## Crystals that contain carbon: shear modulus, Debye temperature and density

The table below lists shear modulus, Debye temperature and density for 6 crystals that contain carbon, all calculated with MACE-MPA-0 in MACE.

<table>
<tr><th>crystal</th><th>structure</th><th>shear modulus (GPa)</th><th>elastic Debye temperature (K)</th><th>density (g/cm³)</th></tr>
<tr><td>SiC3</td><td>P-4m2</td><td>158.76</td><td>1139</td><td>3.27</td></tr>
<tr><td>TaWC2</td><td>P4/mmm</td><td>159.97</td><td>494</td><td>14.95</td></tr>
<tr><td>Ta8C5</td><td>R-3m</td><td>104.98</td><td>378</td><td>14.82</td></tr>
<tr><td>Si2GeSnC</td><td>Cm</td><td>28.38</td><td>311</td><td>4.68</td></tr>
<tr><td>Si3Sn2C</td><td>Cm</td><td>25.90</td><td>290</td><td>4.75</td></tr>
<tr><td>GeSnPb5C5</td><td>Cm</td><td>34.48</td><td>242</td><td>8.80</td></tr>
</table>

SiC3 has the highest Debye temperature here (1139 K), and GeSnPb5C5 the lowest (242 K). There is a tendency for shear modulus and Debye temperature to rise together: where the shear modulus is higher, the Debye temperature is usually higher too. Compare TaWC2 with SiC3: TaWC2 has the higher shear modulus, 159.97 GPa against 158.76 GPa, while its Debye temperature of 494 K is lower than the 1139 K of SiC3. Splitting the table, the 3 crystals that contain tin average 281 K in Debye temperature, and the others 670 K. With shear modulus values of 158.76 GPa and 159.97 GPa, SiC3 and TaWC2 are nearly matched, whereas their Debye temperature comes out at 1139 K and 494 K.